The table below lists the mean nearest-neighbour distance and surface energy of 9 films with (11-20) faces. I calculated all values with PET-OMat-S in UPET 0.3.1.

```json
[
  {"crystal": "CoPd(11-20)", "crystal structure": "R-3m", "film": "6.6 Å", "mean nearest-neighbour distance (Å)": 2.505, "surface energy (J/m²)": 1.7},
  {"crystal": "ScGaInN3(11-20)", "crystal structure": "P3m1", "film": "9.5 Å", "mean nearest-neighbour distance (Å)": 2.038, "surface energy (J/m²)": 1.6},
  {"crystal": "MgSc2N(11-20)", "crystal structure": "P6_3/mmc", "film": "6.4 Å", "mean nearest-neighbour distance (Å)": 2.307, "surface energy (J/m²)": 1.1},
  {"crystal": "CoCuSn2(11-20)", "crystal structure": "P-3m1", "film": "6.0 Å", "mean nearest-neighbour distance (Å)": 2.558, "surface energy (J/m²)": 1.1},
  {"crystal": "In5As4P(11-20)", "crystal structure": "R3m", "film": "8.6 Å", "mean nearest-neighbour distance (Å)": 2.631, "surface energy (J/m²)": 0.5},
  {"crystal": "GaBSb2(11-20)", "crystal structure": "R3m", "film": "8.0 Å", "mean nearest-neighbour distance (Å)": 2.382, "surface energy (J/m²)": 0.4},
  {"crystal": "MnZnSO(11-20)", "crystal structure": "P3m1", "film": "3.6 Å", "mean nearest-neighbour distance (Å)": 2.012, "surface energy (J/m²)": 0.4},
  {"crystal": "GaBAs2(11-20)", "crystal structure": "R3m", "film": "11.2 Å", "mean nearest-neighbour distance (Å)": 2.174, "surface energy (J/m²)": 0.4},
  {"crystal": "ZnCdTeSe(11-20)", "crystal structure": "R3m", "film": "4.3 Å", "mean nearest-neighbour distance (Å)": 2.517, "surface energy (J/m²)": 0.2}
]
```

The surface energy and mean nearest-neighbour distance columns show no clear relation to each other.